### Calculated effective electron mass and minimum direct gap of crystals that contain tantalum

Each row of the table is one of 7 crystals that contain tantalum. The columns give effective electron mass and minimum direct gap, calculated with RPBE and the program SIESTA 5.4.2. Before these calculations, all structures had been relaxed with PBEsol.

| crystal | structure | electron mass (mₑ) | minimum direct gap (eV) |
|---|---|---|---|
| LaMg2TaO6 | R-3 | 1.561 | 4.446 |
| LuYTa2O8 | C2 | 1.481 | 4.204 |
| LaYTa2O8 | C2 | 1.380 | 4.186 |
| TaV2SbO10 | P4 | 1.201 | 2.106 |
| TaNbAl2S8 | C2 | 0.768 | 1.484 |
| Li2TaSbO6 | R3 | 0.697 | 3.494 |
| Ta2Zn2O7 | Fd-3m | 0.317 | 2.380 |

The effective electron mass ranges from 0.317 mₑ for Ta2Zn2O7 to 1.561 mₑ for LaMg2TaO6. So LaMg2TaO6 has the largest value, and Ta2Zn2O7 has the smallest. Compare any two crystals in the table. In most cases, the one with the larger minimum direct gap also has the larger effective electron mass. An example against the trend is Li2TaSbO6 compared with TaV2SbO10. With 3.494 eV against 2.106 eV, Li2TaSbO6 has the larger minimum direct gap. Its effective electron mass, however, is smaller: 0.697 mₑ against 1.201 mₑ.